The table gives calculated values of the density and mean nearest-neighbour distance for 14 crystals that contain hafnium. The calculations were done in SIESTA 5.4.2 with PBE. The mean atomic mass does not come from the calculations, since it is fixed by the chemical formula.

```
crystal            density (g/cm³)  mean atomic mass (u)  mean nearest-neighbour distance (Å)
ZrHf4GeO12 (I222)            4.232                    59                                1.904
HfS2 (I4_1/amd)              5.664                    81                                2.523
HfSiSe4 (Cmmm)               5.957                    87                                2.549
Hf2N2O (Cmc2_1)              6.592                    80                                1.987
SrHfO3 (Imma)                7.436                    63                                2.184
Hf2Ti4CN (P-3m1)             7.825                    72                                2.353
HfTiO4 (R-3m)                7.835                    48                                2.115
HfNbAlC (P6_3mc)             8.245                    78                                2.390
HfTi2N2O (I4mm)              8.284                    53                                2.119
Hf3SnO8 (P-4m2)              9.318                    65                                2.069
HfMo2N3 (P-6m2)             10.578                    69                                2.219
Hf3Nb3CN5 (P2/m)            10.801                    75                                2.220
HfTaNbN3 (P3m1)             12.258                    82                                2.221
Hf4C3N (Pm-3m)              12.790                    96                                2.315
```

Among these crystals, the mean nearest-neighbour distance is largest for HfSiSe4 (2.549 Å) and smallest for ZrHf4GeO12 (1.904 Å). There is a general tendency for the mean atomic mass and the mean nearest-neighbour distance to rise together, so a higher mean atomic mass usually comes with a larger mean nearest-neighbour distance. An exception is Hf2N2O: its mean atomic mass is higher than that of SrHfO3 (80 u against 63 u), yet its mean nearest-neighbour distance is smaller (1.987 Å against 2.184 Å). With 81 u and 80 u, HfS2 and Hf2N2O are very close in mean atomic mass. Their mean nearest-neighbour distance, however, is 2.523 Å for HfS2 and 1.987 Å for Hf2N2O.